# Crystals that contain nitrogen compared by band gaps

For 6 crystals that contain nitrogen, band gaps were calculated with WC in GPAW with local orbitals and are tabulated below. Structures were relaxed beforehand with PBEsol. The column of mean atomic mass follows directly from each formula.

\begin{tabular}{lrrr}
\hline
crystal & structure & mean atomic mass (u) & band gap (eV) \\
\hline
AlBN2 & R3m & 16.5 & 3.00 \\
AlGa2B3N6 & Cm & 23.6 & 2.92 \\
GaBN2 & R3m & 27.1 & 2.81 \\
WN & WC type & 98.9 & 0.00 \\
W3PN2 & R32 & 101.8 & 0.00 \\
W3P2N & R32 & 104.6 & 0.00 \\
\hline
\end{tabular}

The mean band gap is 2.91 eV for the 3 crystals that contain boron and 0.00 eV for all others. A larger band gap tends to go with a lower mean atomic mass.